### Table: density and maximum atomic spin moment for crystals that contain cobalt

In this table you will find 12 crystals that contain cobalt. I computed their density and maximum atomic spin moment with PBE, running VASP 6.6.1.

| crystal | structure | density (g/cm³) | max. spin moment of an atom (μB) |
|---|---|---|---|
| CoNi2PtB2 | Fmm2 | 11.2 | 0.9 |
| FeCo3Ni3Pt | P4mm | 10.7 | 2.8 |
| MnFeCo3Pd3 | P4mm | 9.6 | 3.7 |
| Al2Co5Pt | R-3m | 9.3 | 1.8 |
| CoNiCu | I4mm | 8.9 | 1.7 |
| Co21Ni2B6 | Fm-3m | 8.4 | 1.6 |
| Fe3Co2 | C2/m | 8.3 | 2.6 |
| TiMnCo2 | Heusler | 7.4 | 3.1 |
| AlCoCu | Pm | 6.7 | 1.1 |
| CoNiO2 | Pmmm | 6.7 | 2.4 |
| SrCo2O3 | Cmmm | 5.2 | 1.5 |
| MnCoC2O6 | R-3 | 3.9 | 4.5 |

At one end of the range in maximum atomic spin moment stands MnCoC2O6 with 4.5 μB, at the other CoNi2PtB2 with 0.9 μB. Knowing the maximum atomic spin moment of a crystal in this table tells us little about its density. The mean maximum atomic spin moment is 3.8 μB for the 3 crystals that contain manganese and 1.8 μB for all others. I should add that calculations of this kind cannot show whether every crystal here can be made. Some exist only on paper.